For 9 point defects in crystals that contain aluminium, the maximum shift of a host atom, outward shift of the neighbours and defect formation energy were calculated with SevenNet-0 in SevenNet and are given below.

```
crystal    crystal structure                                                                                 defect  max. shift of a host atom (Å)  mean outward shift of neighbours (Å)  defect formation energy (eV)
NaAlO2                  R-3m                 Al vacancy, +1.2% biaxial strain in the (0001) plane, cell of 27 atoms                          0.214                                 0.199                          11.4
LaAlO3                  R-3c                                                            O vacancy, cell of 39 atoms                          0.113                                 0.085                           7.1
Sc3AlO6                   R3                                              O vacancy (site 2 of 2), cell of 39 atoms                          0.233                                 0.126                           6.9
Al2GaAs2P               P3m1                                                     Al-on-P antisite, cell of 24 atoms                          0.175                                 0.153                           2.5
Ti5Al2C3                R-3m                                      Al-on-Ti antisite (site 3 of 3), cell of 40 atoms                          0.038                                 0.011                           1.8
Al3Pt2                 P-3m1  Al vacancy (11-fold site), −0.8% biaxial strain in the (0001) plane, cell of 29 atoms                          0.132                                −0.020                           1.7
MgAl2                   Cmcm                                   Al vacancy (next to 8 Al and 4 Mg), cell of 35 atoms                          0.349                                −0.044                           0.3
AlAg                  P4/mmm                                    Ag-on-Al antisite (next to 12 Al), cell of 24 atoms                          0.046                                 0.006                          −0.1
AlGaIn2S6                 R3                                      Al-on-In antisite (site 2 of 2), cell of 30 atoms                          0.290                                −0.168                          −1.0
```

Of all entries, the outward shift of the neighbours is largest for the Al vacancy in NaAlO2, at 0.199 Å, and smallest for the Al-on-In antisite in AlGaIn2S6, at −0.168 Å. A higher defect formation energy mostly goes with a larger outward shift of the neighbours. Compare the O vacancy in LaAlO3 and the Al-on-P antisite in Al2GaAs2P: defect formation energy 7.1 eV and 2.5 eV, outward shift of the neighbours 0.085 Å and 0.153 Å. Despite the higher defect formation energy, the O vacancy in LaAlO3 has the smaller outward shift of the neighbours. Averaged over the 3 crystals that contain oxygen, the outward shift of the neighbours is 0.137 Å, against −0.010 Å for the rest. The defects are neutral, and their energies are for atoms exchanged with the pure elements.